## Computed data for films that contain tungsten: mean nearest-neighbour distance and surface energy

For 19 films that contain tungsten, the table gives the mean nearest-neighbour distance and surface energy as calculated with PET-MAD-S 1.6 in UPET.

| crystal | crystal structure | film | mean nearest-neighbour distance (Å) | surface energy (J/m²) |
|---|---|---|---|---|
| W3Mo(010) | Cmmm | 8.9 Å | 2.6687 | 3.389 |
| Zr3Ru2WSi3(010) | Amm2 | 5.9 Å | 2.5567 | 2.574 |
| W2SiC(11-20) | P-6m2 | 5.9 Å | 2.1977 | 3.054 |
| W3MoSi8(010) | Immm | 11.7 Å | 2.5541 | 2.154 |
| RhW(100) | Pmma | 6.6 Å | 2.6614 | 2.856 |
| W6Mo(110) | C2/m | 4.3 Å | 2.4893 | 3.601 |
| Nb3W(110) | Fm-3m | 6.9 Å | 2.7641 | 2.503 |
| WMo2(001) | Fmmm | 20.2 Å | 2.6972 | 2.975 |
| WMoC(001) | P2_1/c | 6.0 Å | 2.0664 | 3.288 |
| WMoC2(11-20) | P-6m2 | 4.3 Å | 2.0769 | 3.766 |
| Ta2WCN2(010) | Amm2 | 5.8 Å | 2.1061 | 3.396 |
| WSi2(0001) | P6_222 | 8.8 Å | 2.5203 | 1.858 |
| IrW(001) | Pmma | 19.4 Å | 2.7100 | 2.769 |
| Nb2WMo2(110) | C2/m | 8.5 Å | 2.6214 | 2.980 |
| NbWSi4(001) | I4_1/amd | 4.0 Å | 2.5076 | 1.953 |
| TiW(010) | Cmmm | 9.1 Å | 2.6696 | 2.615 |
| RuWO4(100) | Cmmm | 6.8 Å | 1.8769 | 1.369 |
| VWGe4(110) | C2/m | 12.2 Å | 2.6227 | 1.589 |
| W2MoSi6(110) | Fmmm | 3.9 Å | 2.3735 | 2.572 |

In this set, the surface energy does not follow the mean nearest-neighbour distance in any clear way. Averaged over the 4 crystals that contain carbon, the surface energy is 3.376 J/m². The remaining crystals average 2.517 J/m².